Each row gives one of 9 point defects in crystals that contain nitrogen. The columns hold the outward shift of the neighbours, gap between filled and empty levels and maximum shift of a host atom, as calculated with r2SCAN in VASP 6.6.1.

| crystal | crystal structure | defect | mean outward shift of neighbours (Å) | gap between filled and empty levels (eV) | max. shift of a host atom (Å) |
|---|---|---|---|---|---|
| YSc2InN4 | P2/m | Y-on-In antisite, cell of 32 atoms | 0.0 | 1.046 | 0.03 |
| GaAlN2 | P3m1 | N vacancy (next to 1 Al and 3 Ga), cell of 31 atoms | -0.1 | 0.000 | 0.09 |
| ScGaN2 | P3m1 | Sc vacancy, cell of 35 atoms | 0.1 | 0.656 | 0.23 |
| LiSi2N3 | Cmc2_1 | Si vacancy, cell of 35 atoms | 0.2 | 0.347 | 0.27 |
| Si3Ge3N8 | R3 | N vacancy (next to 1 Ge and 2 Si), cell of 27 atoms | 0.0 | 0.893 | 0.30 |
| Ga2PN | P3m1 | P vacancy (site 1 of 2), cell of 31 atoms | -0.1 | 0.000 | 0.50 |
| Al6P5N | P31m | P vacancy (site 2 of 2), cell of 35 atoms | -0.1 | 0.000 | 0.53 |
| AgCNO | R3m | N vacancy, cell of 31 atoms | -0.8 | 0.000 | 0.78 |
| ZrHfN2O | Cm | Hf vacancy (site 1 of 3), cell of 29 atoms | 0.2 | 0.685 | 0.84 |

In this table, the gap between filled and empty levels tends to be larger where the outward shift of the neighbours is larger. Compare the Si vacancy in LiSi2N3 with the Y-on-In antisite in YSc2InN4. The outward shift of the neighbours of the Si vacancy in LiSi2N3 is larger, at 0.2 Å versus 0.0 Å. Its gap between filled and empty levels, at 0.347 eV versus 1.046 eV, is smaller all the same.